Crystals with the wurtzite structure and their minimum direct gap, mean nearest-neighbour distance and lattice parameter c

This table holds calculated values for 7 crystals with the wurtzite structure. It gives their minimum direct gap, mean nearest-neighbour distance and lattice parameter c. PBEsol+U in VASP 6.6.1 was used.

| crystal | minimum direct gap (eV) | mean nearest-neighbour distance (Å) | c (Å) |
|---|---|---|---|
| AgCl | 1.04 | 2.541 | 6.6675 |
| CdS | 1.08 | 2.526 | 6.7244 |
| MgS | 3.32 | 2.444 | 6.4171 |
| LiCl | 5.83 | 2.358 | 6.1736 |
| CuCl | 2.05 | 2.292 | 6.1483 |
| MgO | 3.37 | 1.974 | 5.0129 |
| ZnO | 1.47 | 1.934 | 5.1158 |

The mean nearest-neighbour distance is largest for AgCl (2.541 Å) and smallest for ZnO (1.934 Å). The lattice parameter c and the mean nearest-neighbour distance tend to rise together. A larger lattice parameter c mostly goes with a larger mean nearest-neighbour distance. CdS is an exception. Its lattice parameter c is larger than that of AgCl (6.7244 Å against 6.6675 Å). But its mean nearest-neighbour distance is smaller: 2.526 Å against 2.541 Å.